This table covers 7 crystals of space group P-42m. Its columns hold the lattice parameter a, formation energy, Young's modulus and Debye temperature, which we obtain from PET-MAD-S 1.6 calculations in UPET 0.3.1.

| crystal | a (Å) | formation energy (eV/atom) | Young's modulus (GPa) | elastic Debye temperature (K) |
|---|---|---|---|---|
| B4Sb2AsP | 4.9329 | 0.10 | 247.5 | 586.8 |
| AlGaB2As4 | 5.1734 | −0.11 | 160.3 | 466.3 |
| Al4Sb2AsP | 5.8590 | −0.41 | 86.4 | 340.9 |
| In4SbAsP2 | 6.1025 | −0.30 | 65.9 | 239.3 |
| In4SbAs2P | 6.1708 | −0.31 | 62.0 | 226.2 |
| Y4P2SeS2 | 6.4855 | −1.57 | 26.9 | 180.9 |
| Y4P2Se2S | 6.5497 | −1.52 | 27.3 | 176.0 |

Of all entries, B4Sb2AsP shows the highest Young's modulus (247.5 GPa), while Y4P2SeS2 shows the lowest Young's modulus (26.9 GPa). The Debye temperature and the Young's modulus mostly go up together in this table. Y4P2SeS2 and Y4P2Se2S break the tendency. The Debye temperature is higher for Y4P2SeS2 (180.9 K, against 176.0 K), while the Young's modulus is lower for Y4P2SeS2 (26.9 GPa, against 27.3 GPa).